### Table of volume per atom and density for crystals of space group Amm2 that contain silicon

Each of the 15 crystals of space group Amm2 that contain silicon in the table was calculated with PET-OMat-S in UPET, and the rows give the resulting volume per atom and density.

```json
[
  {"crystal": "ZrWSi4", "volume per atom (Å³)": 15.40, "density (g/cm³)": 6.96},
  {"crystal": "Si6GeSn", "volume per atom (Å³)": 22.44, "density (g/cm³)": 3.33},
  {"crystal": "HfCoSi4", "volume per atom (Å³)": 14.19, "density (g/cm³)": 6.82},
  {"crystal": "La2NiSi6", "volume per atom (Å³)": 19.59, "density (g/cm³)": 4.76},
  {"crystal": "SiGe7", "volume per atom (Å³)": 23.42, "density (g/cm³)": 4.76},
  {"crystal": "PdIrSi", "volume per atom (Å³)": 14.47, "density (g/cm³)": 12.50},
  {"crystal": "ScNbSi2", "volume per atom (Å³)": 17.03, "density (g/cm³)": 4.73},
  {"crystal": "Ta2Si3Ge", "volume per atom (Å³)": 15.18, "density (g/cm³)": 9.46},
  {"crystal": "ZrRuSi4", "volume per atom (Å³)": 14.98, "density (g/cm³)": 5.63},
  {"crystal": "W2SiGe3", "volume per atom (Å³)": 14.98, "density (g/cm³)": 11.33},
  {"crystal": "La2AuPt3Si4", "volume per atom (Å³)": 19.29, "density (g/cm³)": 10.09},
  {"crystal": "Co2PdPt3Si3", "volume per atom (Å³)": 13.83, "density (g/cm³)": 11.92},
  {"crystal": "HfVSi4", "volume per atom (Å³)": 14.77, "density (g/cm³)": 6.41},
  {"crystal": "TiWSi4", "volume per atom (Å³)": 14.17, "density (g/cm³)": 6.72},
  {"crystal": "Si3Ge4Sn", "volume per atom (Å³)": 23.79, "density (g/cm³)": 4.31}
]
```

As a rule, where the density is higher, the volume per atom is smaller. Compare La2AuPt3Si4 with HfVSi4: although La2AuPt3Si4 has the higher density, 10.09 g/cm³ as opposed to 6.41 g/cm³, its volume per atom (19.29 Å³) is larger than that of HfVSi4 (14.77 Å³).

The atoms of La2AuPt3Si4 take up more room than those of HfVSi4, yet La2AuPt3Si4 is denser. The reason is the mean atomic mass, which is 117 u for La2AuPt3Si4 and 57 u for HfVSi4. In the density column, the top value is found for PdIrSi and the bottom value for Si6GeSn, 12.50 g/cm³ and 3.33 g/cm³ respectively. SiGe7 and ScNbSi2 sit almost level in density (4.76 g/cm³ and 4.73 g/cm³), while their volume per atom values, 23.42 Å³ and 17.03 Å³, are well apart.